We calculated the longitudinal speed of sound, volume per atom, elastic constant C12 and Poisson's ratio of 14 crystals that contain tellurium. The method was PET-OMat-S, and the program was UPET. The results are in the table.

| crystal | structure | longitudinal speed of sound (km/s) | volume per atom (Å³) | C12 (GPa) | Poisson's ratio |
|---|---|---|---|---|---|
| SnPbTe2 | R-3m | 3.01 | 34.225 | 18.7 | 0.279 |
| GeTe | R3m | 3.07 | 28.339 | 20.0 | 0.228 |
| Ge3TeSeS | P3m1 | 3.40 | 24.449 | 25.1 | 0.264 |
| V3CrTe6 | R-3 | 3.32 | 24.947 | 44.1 | 0.331 |
| Li2CrTe2 | P-4m2 | 2.78 | 26.607 | 12.4 | 0.363 |
| Zn7Te5Se2 | R3m | 3.70 | 27.856 | 30.7 | 0.292 |
| Mn2TeSe | P3m1 | 3.34 | 28.960 | 28.0 | 0.353 |
| Hg2TeS | P-4m2 | 2.83 | 31.771 | 22.5 | 0.355 |
| GeSn4Te4S | R3m | 2.73 | 30.704 | 21.6 | 0.318 |
| HgPb2Te2Se | I4/mmm | 2.62 | 32.730 | 27.8 | 0.277 |
| Ga2HgTe4 | I-4 | 2.78 | 33.846 | 16.6 | 0.250 |
| InTlTe2 | I4/mcm | 2.03 | 34.901 | 15.2 | 0.310 |
| Cd2TeSe | P3m1 | 3.24 | 33.062 | 31.4 | 0.341 |
| LiGaTe2 | R3m | 2.92 | 30.786 | 22.9 | 0.310 |

No clear pattern connected Poisson's ratio with elastic constant C12 among these crystals. The Poisson's ratio ranged from 0.228 for GeTe to 0.363 for Li2CrTe2.

A calculation of this kind says nothing on whether a crystal can be made. Some of these are known only on paper.